Here we have 12 point defects in crystals that contain cadmium, and the table gives their gap between filled and empty levels, outward shift of the neighbours and maximum shift of a host atom as we calculate them with PBEsol in the unnamed plane-wave code.

```
crystal,crystal structure,defect,gap between filled and empty levels (eV),mean outward shift of neighbours (Å),max. shift of a host atom (Å)
MgZn5Cd2O8,P3m1,"Mg-on-Zn antisite (site 5 of 5), cell of 48 atoms",0.00,0.00,0.0
In2CdTe4,I-4,"In-on-Cd antisite, cell of 35 atoms",0.00,0.02,0.0
CdPb3Te4,R-3m,"Pb-on-Te antisite (next to 6 Pb), cell of 32 atoms",0.00,-0.04,0.1
Ga2CdO4,spinel,"Ga vacancy, cell of 27 atoms",0.00,0.24,0.3
Na2SrCdSb2,Pmc2_1,"Cd-on-Sr antisite, cell of 24 atoms",0.16,-0.02,0.3
Mg2Cd3Te3Se2,Cm,"Mg vacancy (next to 3 Se and 1 Te), cell of 29 atoms",0.00,-0.14,0.3
CdPtF6,R-3,"F vacancy, cell of 31 atoms",0.89,-0.13,0.3
Zn3Cd4SeS6,R3m,"S vacancy (site 6 of 6), cell of 41 atoms",0.80,-0.38,0.5
Ga2CdSe4,I-4,"Se vacancy, +3% biaxial strain in the (001) plane, cell of 34 atoms",1.45,-0.13,0.6
Cd3SeS2,P3m1,"S vacancy (site 1 of 2), cell of 53 atoms",1.02,-0.31,0.8
ZnCd4Te4Se,I-4m2,"Cd-on-Te antisite (next to 2 Cd and 2 Zn), cell of 30 atoms",0.16,-0.06,0.9
Cd3Hg3Te5S,Cm,"Te vacancy (site 3 of 5), cell of 35 atoms",0.37,-0.14,1.5
```

- When the outward shift of the neighbours goes up, the gap between filled and empty levels mostly goes down.
- Compare the Cd-on-Sr antisite in Na2SrCdSb2 with the Mg vacancy in Mg2Cd3Te3Se2. With -0.02 Å against -0.14 Å, the Cd-on-Sr antisite in Na2SrCdSb2 has the larger outward shift of the neighbours, yet its gap between filled and empty levels of 0.16 eV comes out larger than the 0.00 eV we find for the Mg vacancy in Mg2Cd3Te3Se2.
- We also see it for the Se vacancy in Ga2CdSe4 compared with the S vacancy in Zn3Cd4SeS6: the Se vacancy in Ga2CdSe4 has the larger outward shift of the neighbours, -0.13 Å to -0.38 Å, while its gap between filled and empty levels of 1.45 eV is larger than the 0.80 eV we get for the S vacancy in Zn3Cd4SeS6.
- Averaging the outward shift of the neighbours over the 3 crystals that contain sulfur gives -0.28 Å. Over the remaining crystals it gives -0.03 Å.